Here are the mean nearest-neighbour distance and maximum zone-centre phonon frequency without LO shift I calculated for 9 crystals of space group R3m that contain antimony, using PBE as implemented in VASP.

<table>
<tr><th>crystal</th><th>mean nearest-neighbour distance (Å)</th><th>max. phonon at Γ, no LO shift (cm⁻¹)</th></tr>
<tr><td>AlSbPN</td><td>2.144</td><td>582</td></tr>
<tr><td>Zr2Co2SbP</td><td>2.464</td><td>286</td></tr>
<tr><td>Al2Ga2SbAs3</td><td>2.507</td><td>357</td></tr>
<tr><td>Al4Sb2AsP</td><td>2.516</td><td>408</td></tr>
<tr><td>GaIn4Sb3P2</td><td>2.654</td><td>316</td></tr>
<tr><td>AlIn3Sb3As</td><td>2.678</td><td>287</td></tr>
<tr><td>Al2Ga3Sb5</td><td>2.693</td><td>314</td></tr>
<tr><td>In2SbAs</td><td>2.731</td><td>193</td></tr>
<tr><td>Bi3Sb5</td><td>2.984</td><td>141</td></tr>
</table>

Of all the crystals in the table, Bi3Sb5 has the largest mean nearest-neighbour distance, at 2.984 Å, while AlSbPN has the smallest, at 2.144 Å. The mean nearest-neighbour distance tends to move opposite to the maximum zone-centre phonon frequency without LO shift, in the sense that crystals whose maximum zone-centre phonon frequency without LO shift is higher mostly have a smaller mean nearest-neighbour distance. An example that does not follow the pattern is GaIn4Sb3P2, whose maximum zone-centre phonon frequency without LO shift of 316 cm⁻¹ exceeds the 286 cm⁻¹ of Zr2Co2SbP, while the mean nearest-neighbour distance of GaIn4Sb3P2 (2.654 Å) is larger than that of Zr2Co2SbP (2.464 Å).